The table lists the distance to the site's neighbours and change in volume per atom of 10 point defects in crystals that contain indium, calculated with PBEsol in SIESTA.

| crystal | crystal structure | defect | mean distance to neighbours (Å) | change in volume (%) |
|---|---|---|---|---|
| Ga3InP4 | P-43m | 25% Si | 2.442 | 1.9 |
| CuInS2 | I-42d | 25% Cd | 2.534 | 6.6 |
| AlInSbN | R3m | 14.3% Se | 2.439 | 5.4 |
| V2InC | P6_3/mmc | 25% Cl, +1.5% biaxial strain in the (0001) plane | 2.523 | 5.4 |
| In2Cu2Se3S | C2 | 8.33% As | 2.480 | -0.2 |
| YIn3N4 | Pm-3m | 25% C | 2.386 | 2.0 |
| Al4In4Sb3As5 | Cm | 12.5% Si | 2.515 | 0.1 |
| In3Pt2Sn | R3m | 8.33% Ag | 2.798 | -1.0 |
| In3TlN4 | P3m1 | 25% Si | 2.688 | 12.6 |
| GaIn5N6 | P3m1 | 16.7% O | 2.220 | 1.8 |

The distance to the site's neighbours ranges from 2.220 Å for GaIn5N6 with 16.7% O to 2.798 Å for In3Pt2Sn with 8.33% Ag. The data give no sign of a clear connection between distance to the site's neighbours and change in volume per atom. With 2.534 Å and 2.515 Å, the distance to the site's neighbours of CuInS2 with 25% Cd and Al4In4Sb3As5 with 12.5% Si is almost equal. Their change in volume per atom differs clearly, 6.6 % for CuInS2 with 25% Cd and 0.1 % for Al4In4Sb3As5 with 12.5% Si.